The following table covers 10 chromium-doped crystals. It shows their calculated gap between filled and empty levels and maximum atomic spin moment, obtained with r2SCAN+rVV10 in the unnamed plane-wave code.

| crystal | crystal structure | defect | gap between filled and empty levels (eV) | max. spin moment of an atom (μB) |
|---|---|---|---|---|
| Ta2O5 | Cmmm | Cr-doped, cell of 28 atoms | 1.19 | 0.9 |
| ZrSiO4 | I4_1/amd | Cr-doped, cell of 48 atoms | 1.82 | 1.6 |
| SiO2 | P4_2/mnm | Cr-doped, cell of 48 atoms | 0.60 | 1.8 |
| SiC | P6_3mc | Cr-doped, cell of 48 atoms | 1.39 | 1.8 |
| ZnSnP2 | I-42d | Cr-doped, cell of 32 atoms | 0.45 | 2.3 |
| Cu2ZnSnS4 | I-42m | Cr-doped, cell of 40 atoms | 0.15 | 3.4 |
| ZnS | P6_3mc | Cr-doped, cell of 36 atoms | 0.00 | 3.4 |
| PbSe | rock salt | Cr-doped, cell of 54 atoms | 0.00 | 3.8 |
| ZnTe | zinc blende | Cr-doped, cell of 32 atoms | 0.00 | 3.8 |
| CuInS2 | I-42d | Cr-doped, cell of 40 atoms | 0.00 | 3.8 |

It helps to look at a subset. Among the crystals, 3 contain silicon. Their mean gap between filled and empty levels is 1.27 eV, against 0.26 eV for the remaining ones. On the whole, a larger gap between filled and empty levels goes with a smaller maximum atomic spin moment in this table. A few crystals may not follow this. The tendency does not hold everywhere. Take Cr-doped ZrSiO4 and Cr-doped Ta2O5. The gap between filled and empty levels of Cr-doped ZrSiO4 is 1.82 eV and that of Cr-doped Ta2O5 is 1.19 eV, so Cr-doped ZrSiO4 has the larger gap between filled and empty levels. Even so, the maximum atomic spin moment of Cr-doped ZrSiO4 is larger than that of Cr-doped Ta2O5, 1.6 μB compared with 0.9 μB.